### Net spin moments per atom for a set of crystals that contain carbon

The net spin moments per atom shown below were computed for 10 crystals that contain carbon using WC in GPAW. All calculations start from crystal structures that were first relaxed with PBEsol. Unlike the other columns, the mean atomic mass is fixed by the formula and needs no calculation.

```
crystal,structure,net moment per atom (μB),mean atomic mass (u)
Co4BC,I422,0.582,43
Fe3C,Pnma,1.225,45
NbCrSiC,R3m,0.063,46
Sc2Fe17C3,R-3m,1.266,49
Y2Fe17C3,R-3m,1.376,53
Mn6GaSnC2,P4/mmm,0.677,54
Mn6InSnC2,P4/mmm,0.719,59
Ta2CrC3,P-3m1,0.275,75
Mn3In2Re3C2,Pmmm,0.683,98
Mn3In2Re3C2,P4mm,0.642,98
```

At one end of the range stands Y2Fe17C3, with a net spin moment per atom of 1.376 μB, and at the other NbCrSiC, with 0.063 μB. The net spin moment per atom does not follow the mean atomic mass in any recognizable way across these crystals. If we separate the 3 crystals that contain iron from the rest, their mean net spin moment per atom is 1.289 μB, against 0.520 μB for the others.